**Calculated volume per atom, formation energy and density of states near the Fermi level for crystals of space group Pmm2**

Calculations with PBEsol in Quantum ESPRESSO supplied the volume per atom, formation energy and density of states near the Fermi level shown for the 11 crystals of space group Pmm2 in this table. The column of mean atomic masses is derived from the formulas and is independent of the calculations.

```
crystal     volume per atom (Å³)  formation energy (eV/atom)  DOS within 0.2 eV of the Fermi level (states/eV per atom)  mean atomic mass (u)
Ni3Ag3Sn2                  15.18                       0.035                                                        0.6                  92.1
AlIn3SbN3                  17.72                      -0.003                                                        0.1                  66.9
YTlCdN2                    21.29                      -0.122                                                        0.0                  86.7
NbCrW2C4                   10.05                      -0.152                                                        0.4                  70.1
AlCu3                      12.02                      -0.159                                                        0.3                  54.4
ZrTi2NiSi4                 14.54                      -0.529                                                        0.7                  44.7
NbMo3C2N2                  10.19                      -0.631                                                        0.2                  54.1
V2W2CN3                     9.37                      -0.668                                                        0.3                  65.4
KInSeO                     25.40                      -1.069                                                        0.1                  62.2
HfCrN2                      9.76                      -1.076                                                        0.2                  64.6
ZrNbN2                     11.30                      -1.438                                                        0.5                  53.0
```

Sorting the table by mean atomic mass shows the formation energy changing in the same direction in most cases, if not in all. Compare HfCrN2 with ZrTi2NiSi4. The former has the higher mean atomic mass, 64.6 u against 44.7 u, but its formation energy is lower, -1.076 eV/atom against -0.529 eV/atom.